**Films with (10-10) faces: surface energy and mean nearest-neighbour distance**

This brief covers 10 films with (10-10) faces. Their surface energy and mean nearest-neighbour distance were calculated with PET-MAD-S 1.6, run in UPET 0.3.1.

| crystal | crystal structure | film | surface energy (J/m²) | mean nearest-neighbour distance (Å) |
|---|---|---|---|---|
| RbC8(10-10) | P6/mmm | 17.2 Å | 2.6 | 1.61 |
| AlN(10-10) | wurtzite | 5.4 Å | 2.2 | 1.79 |
| AlGa5N6(10-10) | P31m | 14.4 Å | 1.9 | 1.90 |
| TiTa2C3(10-10) | P-3m1 | 8.1 Å | 4.0 | 2.06 |
| InN(10-10) | wurtzite | 12.4 Å | 1.4 | 2.11 |
| Nb2CN(10-10) | P-3m1 | 10.4 Å | 2.5 | 2.18 |
| NaS(10-10) | P-62m | 11.1 Å | 0.5 | 2.46 |
| LiCdCu2(10-10) | P6_3/mmc | 7.3 Å | 1.3 | 2.49 |
| La2CdPd4Pb(10-10) | P-3m1 | 12.1 Å | 1.3 | 2.81 |
| Mg(10-10) | hcp | 5.5 Å | 0.7 | 3.10 |

On the whole, the mean nearest-neighbour distance falls as the surface energy rises. Compare TiTa2C3(10-10) with AlN(10-10): the surface energy is 4.0 J/m² against 2.2 J/m², so higher for TiTa2C3(10-10), while the mean nearest-neighbour distance of TiTa2C3(10-10) is larger, 2.06 Å against 1.79 Å. Similarly, Nb2CN(10-10) has a higher surface energy than AlGa5N6(10-10), at 2.5 J/m² compared with 1.9 J/m², while its mean nearest-neighbour distance is larger, at 2.18 Å compared with 1.90 Å. Mg(10-10) has the largest mean nearest-neighbour distance (3.10 Å), while RbC8(10-10) has the smallest mean nearest-neighbour distance (1.61 Å).